Films that contain zinc: mean nearest-neighbour distance and surface energy

Calculated values (Stillinger-Weber, LAMMPS) of the mean nearest-neighbour distance and surface energy are tabulated for 12 films that contain zinc.

```
crystal          crystal structure    film  mean nearest-neighbour distance (Å)  surface energy (J/m²)
Zn3Se2S(100)                Cmc2_1  11.7 Å                                2.392                  0.975
ZnCdSeS(010)                Pmc2_1  21.1 Å                                2.444                  0.816
ZnHgS2(11-20)                  R3m   8.1 Å                                2.391                  0.869
Zn3Te2Se(11-20)               P3m1   8.4 Å                                2.548                  0.750
ZnSe(110)              zinc blende  10.1 Å                                2.455                  0.950
ZnCd2S3(11-20)                P3m1   8.1 Å                                2.428                  0.972
CdZnS2(11-20)                  R3m   7.9 Å                                2.386                  1.013
ZnCd2SeS2(010)                Imm2   8.3 Å                                2.470                  0.928
Zn4CdSe4S(100)                Imm2   8.0 Å                                2.434                  0.942
ZnS(10-10)                wurtzite  13.3 Å                                2.340                  1.034
Zn5SeS4(11-20)                 R3m   7.8 Å                                2.353                  1.126
ZnCdSe2(11-20)                P3m1   6.2 Å                                2.493                  0.835
```

The mean nearest-neighbour distance of Zn3Te2Se(11-20), 2.548 Å, is the largest mean nearest-neighbour distance in the table. At the other end stands ZnS(10-10) with 2.340 Å. Where the mean nearest-neighbour distance is larger, the surface energy is mostly lower. Against the tendency, the surface energy of ZnSe(110) is higher than that of ZnHgS2(11-20) (0.950 J/m² against 0.869 J/m²), although ZnSe(110) has the larger mean nearest-neighbour distance (2.455 Å against 2.391 Å). The tendency is also not followed by ZnCd2SeS2(010) when compared with ZnCdSeS(010). Although a larger mean nearest-neighbour distance is recorded for ZnCd2SeS2(010) (2.470 Å, against 2.444 Å for ZnCdSeS(010)), its surface energy of 0.928 J/m² is higher than that of ZnCdSeS(010), which is 0.816 J/m².